For 12 crystals that contain iron, the shear modulus, elastic constant C12 and minimum optical phonon frequency were calculated with MACE-MPA-0, using MACE 0.3.16, and are given in the following table.

```
crystal	structure	shear modulus (GPa)	C12 (GPa)	min. optical phonon at Γ (cm⁻¹)
Fe2CoPd	P3m1	43	156.9	72.3
FePd	NiAs type	63	142.6	63.8
Zr2Mn3Fe3N2	P-4m2	64	91.8	99.5
FeCoPd	P-3m1	66	120.9	51.0
TaFe3	Fm-3m	76	163.6	175.7
MnFe2	CdI2 type	78	51.0	124.1
Fe3CoPt	P4mm	82	124.3	59.2
FeCo2Si	Heusler	83	210.9	210.0
FeCo2Ni2Pt3	P4mm	87	109.2	55.9
FeNi	P4/mmm	87	80.2	167.7
Fe6CoPt5	P4/mmm	90	166.9	67.6
MnFe5Co4	P4/mmm	97	142.7	90.8
```

The elastic constant C12 gives no reliable indication of the minimum optical phonon frequency in this set. With respect to the minimum optical phonon frequency, the extremes are FeCo2Si at 210.0 cm⁻¹ and FeCoPd at 51.0 cm⁻¹.